**Results for crystals of space group P4/mmm: maximum atomic spin moments**

The following table gives 14 crystals of space group P4/mmm together with their maximum atomic spin moments, as obtained from HSE06 calculations run in VASP. The structures themselves come from an earlier relaxation with PBEsol, not from the method used for the properties. The mean atomic mass was not obtained from the calculations but simply worked out from each formula.

| crystal | max. spin moment of an atom (μB) | mean atomic mass (u) |
|---|---|---|
| Ba2TaRuO6 | 0.8 | 65.3 |
| VPb2BiO6 | 1.0 | 77.0 |
| TiMoTe4 | 1.9 | 109.0 |
| Sr2TiMnO6 | 2.8 | 37.4 |
| La2ScFeO6 | 2.9 | 47.5 |
| NbCrN2 | 3.0 | 43.2 |
| FePt | 3.4 | 125.5 |
| SrCrO2 | 3.4 | 42.9 |
| Ba2MnFeO6 | 3.7 | 48.1 |
| MnCd2 | 4.1 | 93.3 |
| Ba2TaFeO6 | 4.2 | 60.7 |
| TaFePb2O6 | 4.3 | 74.7 |
| Gd4BiSbC4 | 6.9 | 100.8 |
| SmGd2AlN | 7.0 | 101.2 |

In this table the maximum atomic spin moment and the mean atomic mass show no clear relation to each other. The maximum atomic spin moment is largest for SmGd2AlN (7.0 μB) and smallest for Ba2TaRuO6 (0.8 μB).